Surface energy, band gap and mean nearest-neighbour distance for a set of films that contain selenium

Each row is one of 9 films that contain selenium. The columns give the surface energy, band gap and mean nearest-neighbour distance. These are calculated values, obtained with PBEsol in Quantum ESPRESSO.

```
crystal           crystal structure    film  surface energy (J/m²)  band gap (eV)  mean nearest-neighbour distance (Å)
PbSe(001)                 rock salt  15.4 Å                    0.3          0.583                               2.9326
Pb5TeSe2S2(100)                I4mm   4.3 Å                    0.2          1.498                               2.8010
Hg5Te3Se2(11-20)                R3m   4.5 Å                    0.1          1.191                               2.6553
Zn6Te5Se(100)                    C2  12.7 Å                    0.3          1.578                               2.5339
Zn5Te3Se2(11-20)                R3m   8.4 Å                    0.3          1.744                               2.4929
Pd4Se(001)                  P-42_1c   8.5 Å                    1.4          0.000                               2.4452
VSe(10-10)                NiAs type   6.3 Å                    0.7          0.000                               2.3686
PdSeS(100)                   Pca2_1  11.6 Å                    0.6          0.000                               2.2723
Co2GeSeS2(001)                 P2_1   5.5 Å                    0.9          0.000                               2.1887
```

Crystals with a higher surface energy mostly have a smaller mean nearest-neighbour distance. There are exceptions. One exception is PbSe(001). It has a higher surface energy than Hg5Te3Se2(11-20) (0.3 J/m² against 0.1 J/m²), but its mean nearest-neighbour distance is larger (2.9326 Å against 2.6553 Å).